**Crystals that contain selenium and their minimum direct gap and mean nearest-neighbour distance**

The table lists 9 crystals that contain selenium together with their minimum direct gap and mean nearest-neighbour distance, as calculated with LDA in CP2K. The mean atomic mass is given by the formula of each crystal and is not an output of the calculations.

| crystal | structure | mean atomic mass (u) | minimum direct gap (eV) | mean nearest-neighbour distance (Å) |
|---|---|---|---|---|
| SiSe2 | CdI2 type | 62.0 | 1.10 | 2.4514 |
| ZnCd4Se2S3 | Imm2 | 76.9 | 0.58 | 2.4526 |
| Mo2Se3S | Imm2 | 76.8 | 1.08 | 2.4671 |
| Ga2In2Se3S | P3m1 | 79.8 | 0.35 | 2.5098 |
| MgPbSeS | Pmm2 | 85.6 | 1.40 | 2.5773 |
| In8Se7S | P3m1 | 94.0 | 0.22 | 2.6138 |
| Mg3Hg3Te5Se | P3m1 | 116.0 | 0.32 | 2.7446 |
| MgPbSeS | R3m | 85.6 | 0.94 | 2.7447 |
| Pb2TeSe | C2/m | 155.2 | 0.28 | 3.0567 |

The mean nearest-neighbour distance is largest for Pb2TeSe and smallest for SiSe2, with values of 3.0567 Å and 2.4514 Å. On the whole, the mean atomic mass follows the mean nearest-neighbour distance upward, although some crystals may not fit the trend. Compare MgPbSeS (R3m) with In8Se7S. The mean nearest-neighbour distance is larger for MgPbSeS (R3m) (2.7447 Å against 2.6138 Å), but the mean atomic mass of MgPbSeS (R3m) is lower (85.6 u against 94.0 u).

Whether all of these crystals can be made is not something these calculations tell us, and some are known only on paper.